## Calculated electron affinity, ionisation energy and band gap for films with (010) faces that contain arsenic

The table lists electron affinity, ionisation energy and band gap for 6 films with (010) faces that contain arsenic. All values were calculated with LDA in GPAW. The crystal structures were relaxed beforehand with PBE.

```
crystal         crystal structure    film  electron affinity (eV)  ionisation energy (eV)  band gap (eV)
Al4As3F3(010)                  Cm   7.9 Å                    3.98                     5.7            1.8
AlGa2As3(010)                Imm2  12.2 Å                    4.40                     5.3            0.9
Ga4As3P(010)                   Cm  10.1 Å                    4.29                     5.2            0.9
AlGa2As2P(010)               Imm2   6.0 Å                    5.10                     5.5            0.4
Al4GaAsP4(010)                 Cm   3.9 Å                    3.99                     6.0            2.1
AlGa3AsP3(010)                 Cm   5.9 Å                    5.19                     5.6            0.4
```

Crystals with a larger electron affinity mostly have a smaller band gap. The tendency does not hold for every pair. For Al4GaAsP4(010), the electron affinity is larger than for Al4As3F3(010) (3.99 eV and 3.98 eV), but the band gap is larger (2.1 eV and 1.8 eV).